For 12 crystals of three elements, we calculated the Poisson's ratio, band gap and volume per atom with PBEsol+D3, using GPAW, and collect the results in the following table. Band gaps calculated with PBEsol+D3 are usually smaller than measured ones.

| crystal | structure | Poisson's ratio | band gap (eV) | volume per atom (Å³) |
|---|---|---|---|---|
| CsNa2Bi | Heusler | 0.249 | 0.214 | 32.69 |
| CsCdBr3 | cubic perovskite | 0.294 | 0.691 | 32.40 |
| Ba4SeS3 | Pm-3m | 0.265 | 1.871 | 32.27 |
| CsNa2Sb | Heusler | 0.266 | 0.701 | 31.06 |
| CsNa2As | Heusler | 0.404 | 0.654 | 27.70 |
| Zn3Te2Se | I-4m2 | 0.314 | 1.149 | 25.20 |
| Mg3ZnSe4 | P-43m | 0.364 | 2.200 | 24.46 |
| GaIn3P4 | P-43m | 0.296 | 0.866 | 23.63 |
| Ga2AsP | P-4m2 | 0.264 | 1.084 | 21.43 |
| Ga3InP4 | P-43m | 0.278 | 1.233 | 21.38 |
| GeSeS | P3m1 | 0.274 | 0.000 | 20.10 |
| GaB3N4 | P-43m | 0.215 | 3.585 | 7.20 |

The highest Poisson's ratio in the table belongs to CsNa2As, with 0.404, and the lowest Poisson's ratio to GaB3N4, with 0.215. No clear trend links the band gap to the Poisson's ratio in this table. Consider CsNa2As 0.404, CsNa2Sb 0.266, CsNa2Bi 0.249. Here one element is exchanged for the one below it in the same group, and each exchange lowers the Poisson's ratio.